### Notes on crystals that contain palladium: density of states near the Fermi level, minimum optical phonon frequency and Fermi velocity

Each row is one of 12 crystals that contain palladium. The columns hold the density of states near the Fermi level, minimum optical phonon frequency and Fermi velocity. We calculated them in the unnamed code with r2SCAN.

| crystal | structure | DOS within 0.2 eV of the Fermi level (states/eV per atom) | min. optical phonon at Γ (cm⁻¹) | mean Fermi velocity (×10⁵ m/s) |
|---|---|---|---|---|
| InAuPd2 | P4/mmm | 0.2 | 94.93 | 6.42 |
| LiGa2Pd | Heusler | 0.2 | 143.17 | 11.22 |
| PdPtGe | I-4m2 | 0.3 | 122.16 | 10.01 |
| Cu3Pd | I4/mmm | 0.3 | 148.19 | 8.35 |
| NiPdSn2 | P-3m1 | 0.5 | 131.69 | 7.75 |
| Hf2Pd | I4/mmm | 0.6 | 112.17 | 4.99 |
| PdRuGe | half-Heusler | 0.7 | 199.32 | 4.89 |
| ScPdSn | half-Heusler | 0.9 | 149.24 | 3.70 |
| YPdSn | half-Heusler | 1.0 | 121.03 | 3.16 |
| PdRu3 | Cu3Au type | 1.1 | 130.49 | 5.30 |
| PdWSi | half-Heusler | 1.7 | 163.75 | 2.36 |
| LaPdSn | half-Heusler | 1.7 | 86.50 | 1.95 |

There is no clear link between the minimum optical phonon frequency and the density of states near the Fermi level here. A similar minimum optical phonon frequency does not mean a similar density of states near the Fermi level. PdPtGe and YPdSn show this: 122.16 cm⁻¹ and 121.03 cm⁻¹ for the minimum optical phonon frequency, but 0.3 states/eV per atom and 1.0 states/eV per atom for the density of states near the Fermi level.